We calculated the volume per atom and density of 17 crystals that contain aluminium with PET-OMat-S+D3(BJ), using UPET, and collect the results here. The column with the mean atomic mass needs no calculation, since it follows from the formula.

| crystal | structure | mean atomic mass (u) | volume per atom (Å³) | density (g/cm³) |
|---|---|---|---|---|
| AlN | NiAs type | 20.49 | 8.38 | 4.06 |
| LuYAl2O6 | Fm-3m | 41.38 | 9.89 | 6.95 |
| AlB7N8 | P-6m2 | 13.42 | 10.20 | 2.19 |
| AlBPN | P3m1 | 20.69 | 11.35 | 3.03 |
| YAl5N6 | P3m1 | 25.65 | 11.49 | 3.71 |
| ScAlGa2N4 | Pm | 33.43 | 11.91 | 4.66 |
| AlGaInB3P3N3 | P3 | 31.57 | 12.24 | 4.28 |
| ScAlN2 | Cmmm | 24.99 | 12.78 | 3.25 |
| AlGaIn2N4 | Cm | 47.80 | 13.28 | 5.98 |
| AlGa2BP4 | Pm | 37.64 | 17.78 | 3.52 |
| LiAlS2 | I-42d | 24.51 | 19.15 | 2.13 |
| GaAlP2 | P-4m2 | 39.66 | 20.21 | 3.26 |
| Al2InP3 | I-4m2 | 43.62 | 21.85 | 3.32 |
| AlInP2 | R3m | 50.94 | 22.76 | 3.72 |
| AlInAsP | R3m | 61.92 | 24.07 | 4.27 |
| Al2Se3 | Cc | 58.18 | 24.36 | 3.97 |
| AlIn4P5 | R3m | 64.11 | 24.42 | 4.36 |

Of all the crystals listed, AlIn4P5 has the largest volume per atom (24.42 Å³) and AlN the smallest (8.38 Å³). If you sort the crystals by mean atomic mass, the volume per atom mostly increases along with it, though a few crystals break the pattern. Compare LuYAl2O6 and LiAlS2. The mean atomic mass is higher for LuYAl2O6 (41.38 u against 24.51 u), but the volume per atom of LuYAl2O6 is smaller (9.89 Å³ against 19.15 Å³), contrary to the trend. The mean volume per atom is 11.45 Å³ for the 8 crystals that contain nitrogen and 20.50 Å³ for all others.